This table collects PBE results for the ionisation energy, band gap and electron affinity of 13 films that contain sulfur. I performed the calculations with GPAW. The structures used here had been relaxed beforehand with r2SCAN, a different method.

```
crystal,crystal structure,film,ionisation energy (eV),band gap (eV),electron affinity (eV)
SnSeS(110),Imma,10.6 Å,5.80,0.6,5.178
CdHgS2(100),Pca2_1,10.8 Å,5.79,1.2,4.628
GeSnSeS(11-20),R3m,8.0 Å,4.59,0.9,3.667
ZnS(001),P4_2/mnm,15.2 Å,6.04,2.4,3.644
Zn2BeSeS2(010),Imm2,5.6 Å,5.72,2.4,3.364
MgPbS2(010),Pmmn,8.5 Å,4.61,1.4,3.203
PbS(11-20),P6_3mc,4.1 Å,4.84,1.8,3.071
Pb2SeS(11-20),R-3m,4.3 Å,4.57,1.6,2.953
MgS(001),rock salt,15.5 Å,5.47,2.8,2.635
NaYS2(11-20),R-3m,7.9 Å,5.00,2.4,2.553
CsCrS2(11-20),R-3m,7.3 Å,2.71,0.2,2.524
BaS(11-20),NiAs type,8.7 Å,4.10,2.1,1.979
K2S(111),antifluorite,17.0 Å,3.06,1.9,1.113
```

A larger electron affinity mostly goes along with a higher ionisation energy in this set. An exception: GeSnSeS(11-20) has a larger electron affinity than MgS(001) (3.667 eV against 2.635 eV), yet its ionisation energy of 4.59 eV is lower than the 5.47 eV of MgS(001).